The table lists Young's modulus, elastic constant C44 and formation energy for 10 crystals of four elements. I calculated every value with PBE, running the unnamed code.

```
crystal     structure  Young's modulus (GPa)  C44 (GPa)  formation energy (eV/atom)
Ga4SbAs2P       P-42m                  93.61      47.35                       -0.28
MgZnGe2O6          R3                 189.78      47.47                       -1.82
LiZnFe2As2       P4mm                 130.51      35.56                       -0.26
VAu3Se3S          R3m                  38.41      16.61                       -0.28
GaInCdSe4         I-4                  41.46      21.94                       -0.61
La2Al3BiO9      P-3m1                 298.06     106.24                       -2.84
LaLuRh6B4      P6/mmm                 270.04      93.03                       -0.68
TiNbAlC        P6_3mc                 278.04     124.75                       -0.69
Sr2ZrMnO6      P4/mmm                 246.61      89.07                       -2.75
Li2NbSbO6         R-3                 237.73     112.75                       -2.08
```

The highest formation energy belongs to LiZnFe2As2 (-0.26 eV/atom), while La2Al3BiO9 has the lowest (-2.84 eV/atom). There is a tendency for a higher Young's modulus to come with a lower formation energy. Compare LiZnFe2As2 with GaInCdSe4. The Young's modulus of LiZnFe2As2 is higher (130.51 GPa against 41.46 GPa), and still its formation energy of -0.26 eV/atom is higher than that of GaInCdSe4, which is -0.61 eV/atom. The 4 crystals that contain oxygen have a mean formation energy of -2.37 eV/atom, and the others one of -0.47 eV/atom. Keep in mind that some of these crystals exist only on paper, and the calculations say nothing about whether each one can be made.